**Calculated distance to the site's neighbours, density of states near the Fermi level and substitution energy of point defects in crystals that contain aluminium**

Calculations with PBE in VASP 6.6.1 yielded the distance to the site's neighbours, density of states near the Fermi level and substitution energy of 11 point defects in crystals that contain aluminium, which are listed below.

```
crystal      crystal structure                      defect  mean distance to neighbours (Å)  DOS within 0.4 eV of the Fermi level (states/eV per atom)  substitution energy (eV)
Ti3Al2MoN2                P3m1   B-doped, cell of 32 atoms                           2.1388                                                      0.503                      2.65
Cr2Al                   I4/mmm  Pb-doped, cell of 27 atoms                           2.8188                                                      0.800                      2.64
BaCaAl8                   Cmmm  Rb-doped, cell of 40 atoms                           3.5115                                                      0.285                      1.61
Al6Co2Ni3Ir             I4/mmm  Cu-doped, cell of 24 atoms                           2.5328                                                      0.505                      0.87
ZrHfAl4C5                  R3m  Ge-doped, cell of 33 atoms                           1.9963                                                      0.095                      0.62
AlGaPN                    Pmm2  Zn-doped, cell of 32 atoms                           2.2401                                                      0.123                      0.56
Al3CoAg2                  P3m1  Ge-doped, cell of 24 atoms                           2.4081                                                      0.489                      0.56
ZnAl4Cu                   I422  Li-doped, cell of 24 atoms                           2.6487                                                      0.278                      0.37
HfTa2AlC2                P-6m2  Si-doped, cell of 36 atoms                           2.9941                                                      0.367                      0.26
Zr2AlN                P6_3/mmc  Ga-doped, cell of 32 atoms                           3.1128                                                      0.378                     -0.20
LaAl3Au                   I4mm  Pd-doped, cell of 25 atoms                           2.4962                                                      0.331                     -0.23
```

We find no systematic dependence of the density of states near the Fermi level on the distance to the site's neighbours among these crystals. The largest distance to the site's neighbours in the table is that of Rb-doped BaCaAl8, at 3.5115 Å, whereas Ge-doped ZrHfAl4C5, at 1.9963 Å, has the smallest. The defects considered are in the neutral charge state. Their energies are given for atoms exchanged with the pure elements.